This table gives the effective electron mass, volume per atom and band gap of 6 crystals that contain carbon as calculated with revPBE in GPAW 26.7.0. No calculation enters the mean atomic mass, which follows from the composition given by each formula.

```
crystal,electron mass (mₑ),volume per atom (Å³),band gap (eV),mean atomic mass (u)
SiC (zinc blende),0.29,10.684,1.4,20.05
SnC (zinc blende),0.05,16.645,0.5,65.36
HfSiC2 (P3m1),0.38,13.568,1.2,57.65
SiC (P6_3mc),0.35,10.666,2.2,20.05
HfC (zinc blende),0.46,16.375,0.3,95.25
ScAuC (P6_3mc),0.40,15.727,0.4,84.65
```

Crystals with a larger band gap tend to have a lower mean atomic mass. The largest band gap in this set belongs to SiC (P6_3mc) (2.2 eV) and the smallest to HfC (0.3 eV). A mean band gap of 1.6 eV is found for the 3 crystals that contain silicon, compared with 0.4 eV for all others.